# Electronic permittivity and maximum zone-centre phonon frequency without LO shift of crystals that contain selenium

For 10 crystals that contain selenium, we calculated the electronic permittivity and maximum zone-centre phonon frequency without LO shift with LDA, using VASP. The results are collected in the table below.

| crystal | electronic relative permittivity | max. phonon at Γ, no LO shift (cm⁻¹) |
|---|---|---|
| K2CdSe2O6 (R-3m) | 3.3 | 816 |
| Rb2CdSe2O6 (R-3m) | 3.4 | 808 |
| K2Se (antifluorite) | 3.4 | 133 |
| MgSe (zinc blende) | 4.8 | 279 |
| Mg4Te3Se (P3m1) | 5.5 | 309 |
| Mg3SeS2 (P-3m1) | 5.9 | 372 |
| MgZn2Se3 (P3m1) | 6.5 | 318 |
| Zn2SeS (P3m1) | 6.7 | 313 |
| MgPbSe2 (P3m1) | 7.2 | 280 |
| Th2SeN2 (I4/mmm) | 9.2 | 580 |

Th2SeN2 has the highest electronic permittivity in the table, 9.2, and K2CdSe2O6 the lowest, 3.3. Sorting by the electronic permittivity does not put the maximum zone-centre phonon frequency without LO shift in any recognisable order here.